## Crystals that contain tantalum and their minimum direct gap and mean nearest-neighbour distance

For 7 crystals that contain tantalum, the minimum direct gap and mean nearest-neighbour distance were calculated with TPSS using VASP and are given below.

| crystal | minimum direct gap (eV) | mean nearest-neighbour distance (Å) |
|---|---|---|
| ScTaGe2O6 (Fm-3m) | 1.66 | 2.152 |
| TaSi2BiO8 (I-4m2) | 1.71 | 1.743 |
| ScTaSn2O6 (Fm-3m) | 1.85 | 2.174 |
| ScTaPb2O6 (Fm-3m) | 2.59 | 2.182 |
| ScTaGe2O6 (Amm2) | 3.23 | 1.933 |
| Ca2ScTaO6 (Fm-3m) | 3.27 | 2.158 |
| Ta2O5 (C2/m) | 3.43 | 1.889 |

The minimum direct gap and the mean nearest-neighbour distance vary largely independently of each other in the table. The minimum direct gap ranges from 1.66 eV for ScTaGe2O6 (Fm-3m) to 3.43 eV for Ta2O5.